Using VASP, the minimum direct gaps of 11 crystals that contain aluminium were calculated with HSE06. The results are set out in the table below. Before these calculations, the structures were relaxed with r2SCAN. The column for mean atomic mass is included for comparison. It is fixed by the formula rather than obtained from the calculations.

```
crystal      structure  mean atomic mass (u)  minimum direct gap (eV)
Al2O3             R-3c                  20.4                     8.14
Al2SeS2           Imm2                  39.4                     2.17
LuScAl2S6       P2_1/c                  46.6                     2.20
AlGaIn2N4           Pm                  47.8                     1.79
AlIn3N4             Cm                  53.4                     1.43
Lu2YAlO6           R-3                  56.2                     5.66
AlGa2Ag3S6        P31c                  56.9                     2.31
AlIn5N6           P31m                  57.1                     1.29
AlGaIn2AsP3       Amm2                  61.8                     1.59
Al2GaSb3          Imm2                  81.5                     1.68
AlGa4Sb5          Imm2                  91.5                     1.03
```

On the whole, the minimum direct gap is smaller where the mean atomic mass is higher, though the tendency is not without exceptions. Compare Lu2YAlO6 with Al2SeS2. The mean atomic mass of Lu2YAlO6 is 56.2 u, that of Al2SeS2 39.4 u, and yet the minimum direct gap of Lu2YAlO6 (5.66 eV) is larger than that of Al2SeS2 (2.17 eV). With a mean atomic mass of 56.2 u, Lu2YAlO6 is very close to AlGa2Ag3S6, at 56.9 u. The minimum direct gap is another matter: 5.66 eV for Lu2YAlO6, 2.31 eV for AlGa2Ag3S6.